Calculated ionisation energy, electron affinity and band gap of films with (010) faces

The table below lists the ionisation energy, electron affinity and band gap of 13 films with (010) faces. I calculate all values with PBEsol in SIESTA 5.4.2. Before these calculations, PBE serves to relax the crystal structures.

| crystal | crystal structure | film | ionisation energy (eV) | electron affinity (eV) | band gap (eV) |
|---|---|---|---|---|---|
| CaF2(010) | Pnma | 3.6 Å | 9.025 | 1.0 | 8.0 |
| ZrHfO4(010) | Pc | 15.9 Å | 7.136 | 3.5 | 3.6 |
| Sr2ZnWO6(010) | P2_1/c | 5.7 Å | 4.854 | 1.9 | 3.0 |
| Li2ZrO3(010) | C2/c | 9.1 Å | 5.416 | 2.4 | 3.0 |
| Ga2S3(010) | Cc | 6.6 Å | 5.983 | 4.0 | 2.0 |
| SiGeSn(010) | Cm | 4.2 Å, H-capped | 4.952 | 3.0 | 1.9 |
| Sc2TaNbO8(010) | Cmmm | 10.4 Å | 6.978 | 5.1 | 1.8 |
| GeSnO4(010) | P2_1/c | 4.7 Å | 8.074 | 6.2 | 1.8 |
| ZrTiS4(010) | P2_1/m | 3.7 Å | 6.165 | 4.8 | 1.4 |
| Si2GeSnC2(010) | Cm | 3.5 Å | 4.948 | 3.7 | 1.2 |
| Si2GeN4(010) | P2_1/m | 7.5 Å | 5.756 | 4.9 | 0.9 |
| Si6GeC(010) | Cm | 3.7 Å | 4.930 | 4.3 | 0.7 |
| In2O3(010) | Pbcn | 8.4 Å | 6.239 | 6.0 | 0.2 |

The band gap is largest for CaF2(010), at 8.0 eV, and smallest for In2O3(010), at 0.2 eV. The band gap and the electron affinity mostly run against each other. A larger band gap usually comes with a smaller electron affinity. Against this tendency, GeSnO4(010) has a larger band gap than Si6GeC(010) (1.8 eV against 0.7 eV) and yet a larger electron affinity (6.2 eV against 4.3 eV).